Below are 7 crystals of 5 elements. Their Young's modulus and bulk modulus come from calculations with HSE06+D3(BJ) in the unnamed plane-wave code.

| crystal | Young's modulus (GPa) | bulk modulus (GPa) |
|---|---|---|
| HgH4C3I2N (P-1) | 12.35 | 10.1 |
| PH2C8OF3 (P-1) | 12.09 | 10.9 |
| HgH4C3Br2N (P-1) | 12.63 | 10.9 |
| HgH4C3NCl2 (P-1) | 14.18 | 11.2 |
| PH2SeC8F3 (P-1) | 15.62 | 11.6 |
| CuH12C4N20F2 (P4nc) | 39.46 | 25.5 |
| HgH4C3NF2 (P-1) | 21.55 | 26.8 |

Of all the crystals, HgH4C3NF2 has the highest bulk modulus (26.8 GPa). HgH4C3I2N has the lowest bulk modulus (10.1 GPa). There is a trend in the table. Crystals with a higher Young's modulus tend to have a higher bulk modulus. HgH4C3I2N does not fit the trend when compared with PH2C8OF3. It has the higher Young's modulus of the two (12.35 GPa and 12.09 GPa). However, its bulk modulus is lower (10.1 GPa and 10.9 GPa). The mean bulk modulus is 18.7 GPa for the 4 crystals that contain fluorine. It is 10.7 GPa for the other crystals.